# Computed elastic constant C12 and Young's modulus across crystals that contain zinc

For this table we calculated the elastic constant C12 and Young's modulus of 19 crystals that contain zinc, using PBEsol as implemented in the unnamed code.

```
crystal,structure,C12 (GPa),Young's modulus (GPa)
Zn5Cd2Te6S,R3m,34.05,52.25
Zn3CdTe4,P-43m,38.85,54.32
Zn2SiGeSb4,I-4,40.46,77.17
Zn2Hg2TeS3,P3m1,44.85,47.21
Zn4TeSe2S,P3m1,45.91,72.10
ZnCd3SeS3,R3m,48.08,54.03
ZnNiPb2,P-3m1,50.77,74.04
MgZn5Se2S4,P3m1,53.62,73.19
ZnCu2GeSe4,I-42m,57.19,75.44
ZnCuAgGeS4,I-4,65.74,73.84
MgZnO2,P-4m2,69.61,114.87
ZnCu2GeS4,I-42m,71.39,95.01
TiZn2,cubic Laves,73.53,181.88
ZnGeN2,R3m,116.85,204.92
ZnIn2O4,spinel,118.61,159.45
TiZnCo6C2,P4/mmm,144.75,308.26
ZnGeO3,R-3,161.10,151.43
HfZnO3,R-3,167.60,110.77
ZnNi2Ge,Heusler,167.87,111.82
```

Looking at Young's modulus and elastic constant C12 side by side, most crystals with a higher Young's modulus also show a higher elastic constant C12. An example that goes the other way: the Young's modulus of TiZn2 (181.88 GPa) is higher than that of HfZnO3 (110.77 GPa), and still TiZn2 has a lower elastic constant C12, 73.53 GPa compared with 167.60 GPa. At the upper end of the elastic constant C12 range is ZnNi2Ge, with 167.87 GPa. At the lower end is Zn5Cd2Te6S, with 34.05 GPa. The mean elastic constant C12 is 129.23 GPa for the 4 crystals that contain oxygen and 70.26 GPa for all the others.